### Calculated volume per atom, elastic constant C11 and elastic constant C44 of crystals that contain magnesium

For 9 crystals that contain magnesium, we calculated the volume per atom, elastic constant C11 and elastic constant C44 using SevenNet-0 as implemented in SevenNet 0.13.0, and the results are collected here. Unlike the other columns, the mean atomic mass follows from the composition.

| crystal | volume per atom (Å³) | C11 (GPa) | C44 (GPa) | mean atomic mass (u) |
|---|---|---|---|---|
| MgHfCdGeO6 (R3) | 11.4 | 294.8 | 78.4 | 48.38 |
| Mg4SiGeO8 (I-4) | 12.1 | 119.0 | 61.7 | 23.28 |
| Mg2HfTiO6 (P4/mmm) | 12.4 | 273.1 | 51.5 | 37.10 |
| MgZnS2 (P4/mmm) | 17.3 | 132.1 | 46.8 | 38.45 |
| MgPd (CsCl type) | 16.2 | 102.4 | 38.5 | 65.36 |
| MgAuPt4 (P-6) | 16.1 | 230.9 | 28.4 | 166.93 |
| MgZn2SeS2 (P3m1) | 22.3 | 94.2 | 20.6 | 49.69 |
| MgAg2SiS4 (I-4) | 22.3 | 67.3 | 17.5 | 49.55 |
| MgInBi (P4/nmm) | 29.7 | 26.1 | 0.1 | 116.03 |

The elastic constant C44 is highest for MgHfCdGeO6 (78.4 GPa) and lowest for MgInBi (0.1 GPa). Crystals with a larger volume per atom tend to have a lower elastic constant C44. MgZnS2 and MgAuPt4 go against this trend: MgZnS2 has the larger volume per atom of the two (17.3 Å³ against 16.1 Å³), yet its elastic constant C44 is higher (46.8 GPa against 28.4 GPa).